Listed here are 8 crystals of space group P2_1/m that contain sulfur together with their density and lattice parameter b, each value having been calculated at the optB88-vdW level in CP2K 2026.2.

```
crystal  density (g/cm³)  b (Å)
Mo2SeS3              5.3  3.243
GeSeS                4.6  3.584
PtSeS                8.2  3.689
HfSeS                6.6  3.704
ZrSeS                4.5  3.745
SnSeS                5.0  3.849
BaCSNCl              3.3  4.633
BaCSIN               4.0  4.744
```

Among the crystals in the table, PtSeS has the highest density, at 8.2 g/cm³, while BaCSNCl has the lowest, at 3.3 g/cm³. As a rule, those crystals whose density is higher have a lattice parameter b that is smaller. Not every pair follows the trend. PtSeS, whose density is higher than that of Mo2SeS3 (8.2 g/cm³ versus 5.3 g/cm³), has a lattice parameter b of 3.689 Å, which is larger than the 3.243 Å found for Mo2SeS3.